**Results for crystals that contain cobalt: mean nearest-neighbour distance, maximum atomic spin moment and density**

The table below lists the mean nearest-neighbour distance, maximum atomic spin moment and density of 9 crystals that contain cobalt, calculated with LDA in VASP 6.6.1.

\begin{tabular}{lrrr}
\hline
crystal & mean nearest-neighbour distance (Å) & max. spin moment of an atom (μB) & density (g/cm³) \\
\hline
Fe2CoNiB2 (Fmm2) & 2.08 & 1.038 & 8.4 \\
NbAlCo6 (P4/mmm) & 2.45 & 0.570 & 9.1 \\
LaCo5 (Cccm) & 2.41 & 1.210 & 9.1 \\
AlCo6Mo (P4/mmm) & 2.45 & 0.195 & 9.3 \\
Fe3CoNi8 (P2/m) & 2.42 & 2.668 & 9.4 \\
GaInCo4 (P-6m2) & 2.36 & 1.171 & 9.7 \\
ZnCo2Ag (C2/m) & 2.48 & 1.306 & 9.9 \\
Co2CuAg (Pmm2) & 2.46 & 1.518 & 10.1 \\
CoPt6Si (P4/mmm) & 2.71 & 1.947 & 18.6 \\
\hline
\end{tabular}

- As a rule, the crystals whose mean nearest-neighbour distance is larger are also those whose density is higher. The tendency is not without exceptions.
- The tendency does not hold for NbAlCo6 and GaInCo4: with 2.45 Å the mean nearest-neighbour distance of NbAlCo6 is larger than the 2.36 Å of GaInCo4, while the density of NbAlCo6, 9.1 g/cm³, is lower than that of GaInCo4, 9.7 g/cm³.
- At the two ends of the range in density are Fe2CoNiB2, with 8.4 g/cm³, and CoPt6Si, with 18.6 g/cm³.